Crystals of space group P31m: lattice parameter c and mean nearest-neighbour distance

The lattice parameter c and mean nearest-neighbour distance given here for 6 crystals of space group P31m were calculated, with SevenNet-0+D3(BJ) as the method and SevenNet as the code. The column with the mean atomic mass needs no calculation, since the formula fixes it.

| crystal | c (Å) | mean nearest-neighbour distance (Å) | mean atomic mass (u) |
|---|---|---|---|
| Al6Sb3As2P | 6.885 | 2.45 | 59.00 |
| Al6Sb3AsP2 | 6.848 | 2.44 | 55.34 |
| ZnCd5O6 | 5.712 | 2.11 | 60.29 |
| SiGe2Pb3C6 | 5.780 | 2.03 | 72.25 |
| AlGa3In2N6 | 5.332 | 1.96 | 45.82 |
| Al2Ga3InN6 | 5.188 | 1.93 | 38.50 |

In most cases, the crystal with the larger lattice parameter c also has the larger mean nearest-neighbour distance. Against the tendency, the mean nearest-neighbour distance of SiGe2Pb3C6 is smaller than that of ZnCd5O6 (2.03 Å against 2.11 Å), even though SiGe2Pb3C6 has the larger lattice parameter c (5.780 Å against 5.712 Å). The largest lattice parameter c belongs to Al6Sb3As2P, at 6.885 Å. The smallest belongs to Al2Ga3InN6, at 5.188 Å.